Here we look at 9 crystals of space group P4/nmm. Their mean nearest-neighbour distance and density, given in the table, come from calculations with rev-vdW-DF2 carried out in CP2K 2026.2. Only the mean atomic mass does not stem from the calculations, since the formula already determines it.

| crystal | mean nearest-neighbour distance (Å) | density (g/cm³) | mean atomic mass (u) |
|---|---|---|---|
| PdWGe | 2.63 | 12.245 | 120.96 |
| TiGeSb | 2.77 | 6.884 | 80.75 |
| Cd2SeS | 2.73 | 6.313 | 83.96 |
| SrCuTeF | 2.61 | 5.919 | 74.44 |
| SiSnTe | 2.95 | 5.727 | 91.46 |
| SrPbBr4 | 3.04 | 5.251 | 102.41 |
| SrHBr | 2.75 | 4.305 | 56.18 |
| BaGeH4 | 2.15 | 4.302 | 35.67 |
| RbCaAs | 3.14 | 3.190 | 66.82 |

If we order the crystals by density, the mean atomic mass mostly increases along the list, so a higher density tends to come with a higher mean atomic mass. A case that runs against it is TiGeSb, whose density of 6.884 g/cm³ exceeds the 5.251 g/cm³ of SrPbBr4, while its mean atomic mass of 80.75 u is lower than the value for SrPbBr4, 102.41 u.

Comparing the volumes per atom settles the question. For SrPbBr4 it is 32.382 Å³, for TiGeSb it is 19.480 Å³. Density is the mean atomic mass divided by this volume, so although the atoms of SrPbBr4 are heavier, the greater room they occupy makes SrPbBr4 the less dense of the two. The density ranges from 3.190 g/cm³ for RbCaAs up to 12.245 g/cm³ for PdWGe. If we split the table, the 3 crystals that contain germanium come to a mean density of 7.810 g/cm³, and the remaining ones to 5.117 g/cm³.